**Results for crystals of space group Pm: formation energy and shear modulus**

The following table gives 21 crystals of space group Pm together with their formation energy and shear modulus, as obtained from PET-OMat-S+D3(BJ) calculations run in UPET. Whether all of these crystals can be made is not something these calculations can answer. Some of them exist only on paper.

```
crystal         formation energy (eV/atom)  shear modulus (GPa)
GaSb3Te5Se                         -0.1722                 13.7
Cd4Te2SeS                          -0.4553                 12.0
Zn3Cd3Te4S2                        -0.4481                 17.4
As3PSe6                            -0.0899                 17.5
ZrSn3Se5S3                         -0.6704                 18.2
Al8Se5S3                           -0.7441                 17.6
GaIn3Se2S2                         -0.5501                 16.0
Y3Al3Sb2N8                         -1.0164                 41.9
Al4GaIn3As2P6                      -0.3474                 37.6
ZnCd3Se3S                          -0.6052                 17.1
HfSn3Se4S4                         -0.6931                 18.2
Bi4Sb3AsTe6Se6                     -0.2519                 18.4
Sb2TeSeS                           -0.2494                 18.4
ScSb3Te4Se2                        -0.4771                 20.0
CdCu4HgSi2Se8                      -0.2851                 22.1
Al2Ga2In2Sb5As                     -0.0671                 25.1
GaIn5P6                            -0.2109                 32.3
BiSb3Te6                           -0.1509                 16.0
SiSnSe2S2                          -0.4275                 19.4
Nb3Al3N8                           -0.9059                 42.7
Bi2SeS2                            -0.4343                 17.0
```

The formation energy and the shear modulus seem to vary independently in this set of crystals, with no clear pattern linking them. It helps to split the table in two. Of the crystals, 5 contain aluminium, and their mean shear modulus is 33.0 GPa, whereas the other crystals have a mean of 18.4 GPa.